We calculated the density of states near the Fermi level and Fermi velocity of 19 crystals of four elements with PBEsol, using GPAW 26.7.0, and the results are collected in the table.

```
crystal   structure  DOS within 0.2 eV of the Fermi level (states/eV per atom)  mean Fermi velocity (×10⁵ m/s)
NbCrSiC         R3m                                                       0.91                            2.62
NbMoSiC        P3m1                                                       0.70                            2.75
CrFeCoNi       Pmm2                                                       0.97                            2.75
MnNiAsBr       P3m1                                                       0.52                            2.78
AlCuBrN         R3m                                                       0.39                            3.27
ZrSiSnC        Pmm2                                                       0.66                            3.47
MnWSeS         P3m1                                                       0.78                            3.49
ScTaZnPt       P4mm                                                       0.68                            3.78
MgZrInRu       P4mm                                                       0.51                            4.18
GeSnPbC         R3m                                                       0.20                            4.85
AuSbAsCl        R3m                                                       0.65                            4.91
PtIrWMo        Pmm2                                                       0.51                            5.24
GaTlTeSe       P4mm                                                       0.41                            6.48
PtPbTeS         R3m                                                       0.40                            6.99
TiWCN        P4/mmm                                                       0.45                            7.04
HfGeSnC         R3m                                                       0.39                            7.17
CuAuSnSb       P3m1                                                       0.42                            8.00
MgInAgSn      F-43m                                                       0.37                            8.84
PtGeTeSe        R3m                                                       0.49                            9.23
```

The highest density of states near the Fermi level in the table belongs to CrFeCoNi, at 0.97 states/eV per atom, and the lowest to GeSnPbC, at 0.20 states/eV per atom. On the whole, crystals with a higher Fermi velocity have a lower density of states near the Fermi level, though there are exceptions.

PtGeTeSe does not fit this tendency: its Fermi velocity is higher than that of GeSnPbC (9.23 ×10⁵ m/s against 4.85 ×10⁵ m/s), yet its density of states near the Fermi level is higher (0.49 states/eV per atom against 0.20 states/eV per atom). We see the same kind of departure with PtIrWMo and AlCuBrN. Here the Fermi velocity is higher for PtIrWMo (5.24 ×10⁵ m/s) than for AlCuBrN (3.27 ×10⁵ m/s), and still the density of states near the Fermi level of PtIrWMo is higher, at 0.51 states/eV per atom as opposed to 0.39 states/eV per atom for AlCuBrN. Among the crystals, 3 contain silicon. Their mean density of states near the Fermi level is 0.76 states/eV per atom, whereas that of the others is 0.51 states/eV per atom. With Fermi velocities of 4.85 ×10⁵ m/s and 4.91 ×10⁵ m/s, GeSnPbC and AuSbAsCl are nearly level, whereas their densities of states near the Fermi level of 0.20 states/eV per atom and 0.65 states/eV per atom are not.